**Calculated estimated Vickers hardness, bulk modulus, Poisson's ratio and minimum direct gap for crystals that contain indium**

The table below lists estimated Vickers hardness, bulk modulus, Poisson's ratio and minimum direct gap for 6 crystals that contain indium, all calculated with r2SCAN+D3(BJ)-ATM in the unnamed code.

| crystal | structure | estimated Vickers hardness (GPa) | bulk modulus (GPa) | Poisson's ratio | minimum direct gap (eV) |
|---|---|---|---|---|---|
| InAs | zinc blende | 4.38 | 60 | 0.29 | 0.148 |
| In4SbP3 | P-43m | 4.57 | 62 | 0.29 | 0.380 |
| GaIn3As3P | Amm2 | 5.10 | 65 | 0.28 | 0.389 |
| In3AsP2 | Imm2 | 4.92 | 67 | 0.29 | 0.741 |
| InP | zinc blende | 5.20 | 71 | 0.29 | 1.092 |
| Al2InSbP2 | P3m1 | 5.65 | 71 | 0.27 | 1.035 |

In most cases a higher bulk modulus goes along with a higher estimated Vickers hardness. Compare In3AsP2 with GaIn3As3P: In3AsP2 has the higher bulk modulus, 67 GPa against 65 GPa, and still its estimated Vickers hardness is lower, 4.92 GPa against 5.10 GPa.